Surface energy and mean nearest-neighbour distance across films that contain iron

The surface energy and mean nearest-neighbour distance below are computed values. We got them with SevenNet-l3i5 in SevenNet 0.13.0, for 9 films that contain iron.

```json
[
  {"crystal": "FeNiCu(11-20)", "crystal structure": "P3m1", "film": "5.0 Å", "surface energy (J/m²)": 1.7, "mean nearest-neighbour distance (Å)": 2.33},
  {"crystal": "AlFeF5(100)", "crystal structure": "Immm", "film": "5.4 Å", "surface energy (J/m²)": 0.7, "mean nearest-neighbour distance (Å)": 1.83},
  {"crystal": "CaMnFeAs2(100)", "crystal structure": "I-4m2", "film": "5.7 Å", "surface energy (J/m²)": 1.0, "mean nearest-neighbour distance (Å)": 2.42},
  {"crystal": "FeSb2(010)", "crystal structure": "Pnnm", "film": "6.4 Å", "surface energy (J/m²)": 0.8, "mean nearest-neighbour distance (Å)": 2.56},
  {"crystal": "FeNiPt(11-20)", "crystal structure": "P3m1", "film": "6.7 Å", "surface energy (J/m²)": 1.4, "mean nearest-neighbour distance (Å)": 2.36},
  {"crystal": "Fe3C2(110)", "crystal structure": "I4/mmm", "film": "6.0 Å", "surface energy (J/m²)": 0.9, "mean nearest-neighbour distance (Å)": 1.93},
  {"crystal": "MnFe2(0001)", "crystal structure": "CdI2 type", "film": "7.3 Å", "surface energy (J/m²)": 2.0, "mean nearest-neighbour distance (Å)": 2.25},
  {"crystal": "FeNi2Pt(11-20)", "crystal structure": "P-6m2", "film": "6.6 Å", "surface energy (J/m²)": 2.0, "mean nearest-neighbour distance (Å)": 2.40},
  {"crystal": "TiFe2Sn(110)", "crystal structure": "Heusler", "film": "8.4 Å", "surface energy (J/m²)": 1.2, "mean nearest-neighbour distance (Å)": 2.51}
]
```

Split the table. The 3 crystals that contain nickel have a mean surface energy of 1.7 J/m². The others have 1.1 J/m². What about the surface energy and the mean nearest-neighbour distance? In this table I don't see a clear link between them.